The table covers 9 point defects in crystals that contain sulfur. Its columns give the gap between filled and empty levels and defect formation energy, computed with r2SCAN in VASP 6.6.1.

| crystal | crystal structure | defect | gap between filled and empty levels (eV) | defect formation energy (eV) |
|---|---|---|---|---|
| BaZrS3 | Pnma | Ba vacancy, cell of 39 atoms | 0.0 | 7.75 |
| Rb2MnS2 | Ibam | Mn vacancy, cell of 29 atoms | 0.0 | 2.89 |
| FeS2 | Pnnm | Fe vacancy, cell of 23 atoms | 0.0 | 2.88 |
| PdS | P4_2/m | Pd vacancy (site 1 of 3), cell of 31 atoms | 0.0 | 2.66 |
| Sn3Pb3Se5S | P3m1 | Sn-on-Se antisite (site 2 of 5), cell of 36 atoms | 0.0 | 2.43 |
| Na2Cu4S3 | C2/m | Cu-on-Na antisite (13-fold site), cell of 36 atoms | 0.0 | 2.40 |
| Zn4TeSe2S | I-42m | Se-on-S antisite, cell of 32 atoms | 1.9 | 0.26 |
| Sn2SeS3 | – | Se-on-S antisite (site 1 of 3), sheet, cell of 36 atoms | 1.3 | 0.13 |
| Cd4Hg2Se3S3 | P3m1 | Se-on-S antisite (next to 1 Cd and 3 Hg), cell of 36 atoms | 0.4 | -0.04 |

On the whole, a crystal with a higher defect formation energy has a smaller gap between filled and empty levels. This is a tendency, not a law. Compare the Se-on-S antisite in Zn4TeSe2S and the Se-on-S antisite in Cd4Hg2Se3S3. The Se-on-S antisite in Zn4TeSe2S has the higher defect formation energy, 0.26 eV against -0.04 eV. But its gap between filled and empty levels, 1.9 eV, is larger than the 0.4 eV of the Se-on-S antisite in Cd4Hg2Se3S3.

The defect formation energy ranges from -0.04 eV for the Se-on-S antisite in Cd4Hg2Se3S3 to 7.75 eV for the Ba vacancy in BaZrS3. For the 4 crystals that contain selenium, the defect formation energy averages 0.70 eV. For all the others it averages 3.72 eV. The defects are neutral. Their energies are for atoms exchanged with the pure elements.